Calculations with PBE in VASP gave net spin moment per atom and surface energy for 6 films with (010) faces, as tabulated below.

```
crystal       crystal structure    film  net moment per atom (μB)  surface energy (J/m²)
MnFeCo2(010)               Immm   8.1 Å                       2.4                    2.1
Ti2CrN3(010)               Immm   6.3 Å                       0.4                    1.1
TiCrO4(010)                Cmmm   9.7 Å                       0.3                    0.5
TaVO4(010)                 Cmmm   6.7 Å                       0.3                    0.4
VGeO4(010)                 Cmmm  12.9 Å                       0.2                    0.3
TaVSe4(010)                Cmmm   8.9 Å                       0.3                    0.1
```

At the top of the surface energy range is MnFeCo2(010) with 2.1 J/m². At the bottom is TaVSe4(010) with 0.1 J/m². Crystals with a higher surface energy mostly have a larger net spin moment per atom as well. VGeO4(010) and TaVSe4(010) do not fit this pattern. Surface energy is higher for VGeO4(010) (0.3 J/m² against 0.1 J/m²), while its net spin moment per atom is smaller (0.2 μB against 0.3 μB). The 3 crystals that contain vanadium have a mean surface energy of 0.3 J/m². The others average 1.2 J/m².